**Computed band gaps for a set of crystals with the wurtzite structure**

For 9 crystals with the wurtzite structure, the band gaps were calculated with G0W0@LDA, using ABINIT. The results are gathered in the table below. Before these calculations, the structures had been relaxed with another method, PBE. The column with the mean atomic mass is not calculated. Its values follow from the formula of each crystal.

```
crystal,band gap (eV),mean atomic mass (u)
CuBr,1.3,71.7
BeTe,3.1,68.3
SnC,1.4,65.4
CuCl,1.6,49.5
ZnO,2.2,40.7
AlP,2.8,29.0
LiCl,8.8,21.2
MgO,5.8,20.2
SiC,3.2,20.0
```

The band gap of LiCl, 8.8 eV, is the largest in the table, while that of CuBr, 1.3 eV, is the smallest. The band gap and the mean atomic mass tend to move in opposite directions: where the band gap is larger, the mean atomic mass is mostly lower. BeTe and CuCl are one example that goes against this tendency. BeTe has the larger band gap (3.1 eV against 1.6 eV), but its mean atomic mass is higher: 68.3 u against 49.5 u.